# Calculated values: mean nearest-neighbour distance and longitudinal speed of sound of crystals that contain niobium

All values in the table were calculated with optB88-vdW in VASP and give the mean nearest-neighbour distance and longitudinal speed of sound of 8 crystals that contain niobium.

| crystal | structure | mean nearest-neighbour distance (Å) | longitudinal speed of sound (km/s) |
|---|---|---|---|
| TaNbW2 | Heusler | 2.804 | 4.7 |
| NbRe2 | I4/mmm | 2.754 | 5.4 |
| NbIr3 | Cu3Au type | 2.784 | 5.6 |
| NbMo | CsCl type | 2.794 | 5.9 |
| NbGe2 | I4/mmm | 2.786 | 5.9 |
| NbMo2 | I4/mmm | 2.759 | 6.2 |
| NbNiSi | half-Heusler | 2.456 | 6.4 |
| NbAlRu2 | Heusler | 2.677 | 6.5 |

A larger mean nearest-neighbour distance mostly goes with a lower longitudinal speed of sound. Against this tendency, NbMo has a larger mean nearest-neighbour distance than NbRe2 (2.794 Å and 2.754 Å) and still a higher longitudinal speed of sound (5.9 km/s and 5.4 km/s).

Among these crystals, TaNbW2 has the largest mean nearest-neighbour distance, at 2.804 Å, and NbNiSi the smallest mean nearest-neighbour distance, at 2.456 Å. For TaNbW2 and NbMo, the mean nearest-neighbour distance is almost the same (2.804 Å, 2.794 Å), while the longitudinal speed of sound differs clearly (4.7 km/s, 5.9 km/s).